The table lists the effective hole mass and formation energy of 14 crystals of space group R3, calculated with PBEsol in VASP 6.6.1.

```
crystal,hole mass (mₑ),formation energy (eV/atom)
Lu2YScO6,1.21,-3.552
LaLuYScO6,1.29,-3.535
LaYAl2O6,1.92,-3.191
Y2ScBiO6,5.60,-3.027
LaAl2GaO6,2.06,-2.853
Al4Ga3InO12,2.21,-2.487
NaNb2HO6,2.51,-2.250
MgZn4CdO6,0.47,-1.604
Li2BiSbO6,2.04,-1.539
In3AsO6,2.47,-1.451
MnNiO3,2.47,-1.394
Mg3Al2S6,1.89,-1.238
MgZn5S6,0.47,-0.907
Ag6SbPS6,0.52,-0.114
```

A nearly equal effective hole mass does not imply a similar formation energy: LaYAl2O6 and Mg3Al2S6 show 1.92 mₑ and 1.89 mₑ, but -3.191 eV/atom and -1.238 eV/atom. The data give no clear link between the effective hole mass and the formation energy.